**Table of elastic constant C33, Debye temperature and minimum optical phonon frequency for crystals that contain oxygen**

For 16 crystals that contain oxygen, the table reports the elastic constant C33, Debye temperature and minimum optical phonon frequency as calculated with rigid-ion Morse in LAMMPS.

```
crystal	structure	C33 (GPa)	elastic Debye temperature (K)	min. optical phonon at Γ (cm⁻¹)
BaSr2O3	P-3m1	102.5	326	88.8
SnSiO4	P-3m1	201.4	381	-218.2
BaFe2SnO6	R3	227.9	474	115.5
CaZnFe4O8	R3m	292.5	537	148.5
CaLi2SiO4	P3_121	189.7	538	55.8
ZrTiNi2O6	R3	242.8	558	158.3
SnO2	rutile	421.6	593	171.4
ZrZnO3	R3c	283.6	601	120.3
Sr3ZrTi2O9	P-3m1	307.3	601	109.1
Ti2CoNiO6	R3	272.2	604	153.2
Zr2TiSiO8	I-4m2	407.1	628	99.7
Co2Ni3O5	R-3m	328.8	629	98.5
Mg3ZnGe2O8	R-3m	316.7	651	165.6
Zr2GeO6	P-3m1	431.8	660	-161.3
AlFeO3	R32	421.1	816	227.9
LiAlO2	R-3m	273.9	922	298.0
```

As a rule, the elastic constant C33 is higher where the Debye temperature is higher, with some exceptions. Compared with SnO2, LiAlO2 has a higher Debye temperature (922 K against 593 K) and still an elastic constant C33 that is lower (273.9 GPa against 421.6 GPa). When a phonon frequency in the table carries a minus sign, it represents an imaginary mode, which indicates that this form of the structure is not stable.